Table of defect formation energy and gap between filled and empty levels for point defects in crystals that contain selenium

This table covers 13 point defects in crystals that contain selenium. Their defect formation energy and gap between filled and empty levels were calculated with PBEsol using GPAW 26.7.0.

```
crystal	crystal structure	defect	defect formation energy (eV)	gap between filled and empty levels (eV)
Pb4TeSe3	Pm-3m	H interstitial, cell of 33 atoms	1.1	0.0
PdSeS	P2_12_12_1	Se-on-S antisite, cell of 24 atoms	0.1	0.0
Hf4Te4SeS3	–	Se-on-Te antisite (site 1 of 2), sheet, cell of 36 atoms	-0.8	0.0
Zn2SeS	P-4m2	Li interstitial, +2% biaxial strain in the (001) plane, cell of 33 atoms	0.6	0.0
ZrHfSe2O2	Pmm2	H interstitial, cell of 25 atoms	-0.4	0.0
Ga2CdSe4	I-4	Ga vacancy (site 1 of 2), cell of 34 atoms	3.4	0.2
Ge2TeSe	Cm	Se-on-Te antisite (site 1 of 3), cell of 36 atoms	-0.3	0.2
Cd3HgSe4	R3m	Se vacancy (site 1 of 4), cell of 31 atoms	2.9	0.5
ZrHf2Se3S3	–	S-on-Se antisite (next to 1 Hf and 2 Zr), sheet, cell of 27 atoms	-0.4	0.6
LaLuSc2Se6	P3m1	La-on-Sc antisite (site 2 of 2), cell of 30 atoms	-1.1	0.8
SeS	C2	Se-on-S antisite (site 2 of 2), cell of 24 atoms	-0.1	0.9
Zn3Hg2SeS4	R3m	S vacancy (site 2 of 4), cell of 29 atoms	1.3	1.1
ZnCdSe2	R3m	Se vacancy (next to 3 Cd and 1 Zn), +2% biaxial strain in the (0001) plane, cell of 27 atoms	2.4	1.3
```

The Ga vacancy in Ga2CdSe4 shows the highest defect formation energy in the table (3.4 eV), while the La-on-Sc antisite in LaLuSc2Se6 shows the lowest (-1.1 eV). Across these crystals, defect formation energies and gaps between filled and empty levels vary without evident connection. Each defect is neutral, and its energy assumes that atoms are exchanged with the pure elements.